### Crystals that contain yttrium: band gaps

The table lists the band gaps of 9 crystals that contain yttrium, calculated with r2SCAN in VASP 6.6.1. The crystal structures had been relaxed beforehand with PBEsol. Mean atomic mass is included as a quantity fixed by the formula, independent of the calculations.

| crystal | structure | mean atomic mass (u) | band gap (eV) |
|---|---|---|---|
| Y2ZnCu | Heusler | 76.7 | 0.000 |
| YVAl6 | Cmcm | 37.7 | 0.000 |
| CeY2H9 | P-3m1 | 27.3 | 0.000 |
| Y6Tl2SiC | Fm-3m | 98.2 | 0.000 |
| YSc7N8 | P2/m | 32.2 | 0.291 |
| YTaO4 | P2_1 | 55.6 | 3.576 |
| YAl2InO6 | Cm | 35.4 | 3.740 |
| La3YAl4O12 | Im-3m | 40.3 | 3.874 |
| Y2ScInO6 | R3 | 43.4 | 4.524 |

Separating the table into the 4 crystals that contain oxygen and the rest gives mean values of band gap of 3.929 eV and 0.058 eV, respectively. Within this set, the band gap shows no consistent dependence on the mean atomic mass.